Band gaps for crystals of space group Pm that contain oxygen

We calculated the band gaps of 11 crystals of space group Pm that contain oxygen. The method was SCAN, and the program was VASP. The results are in the table. The geometries came from an earlier relaxation with PBEsol. Unlike the other columns, the mean atomic mass was not computed. It was derived from the formula.

| crystal | mean atomic mass (u) | band gap (eV) |
|---|---|---|
| TaVO5 | 45 | 1.03 |
| Rb2S3N2O3 | 34 | 1.36 |
| Ta2NbVO10 | 48 | 1.84 |
| NaAuH2O2 | 42 | 0.00 |
| TaNb2VO10 | 41 | 1.88 |
| CuSbSe2O8 | 39 | 0.31 |
| Cs2S3N2O3 | 44 | 1.29 |
| ZrNb2Pb3O9 | 70 | 0.00 |
| MgZn2CdO4 | 41 | 1.19 |
| CuSbS2O8 | 31 | 0.18 |
| K2S3N2O3 | 25 | 1.32 |

Down one group, the band gap showed no steady trend: K2S3N2O3 1.32 eV, Rb2S3N2O3 1.36 eV, Cs2S3N2O3 1.29 eV. No clear pattern connected band gap with mean atomic mass among these crystals. The 3 crystals that contain vanadium had a mean band gap of 1.58 eV. The others averaged 0.71 eV.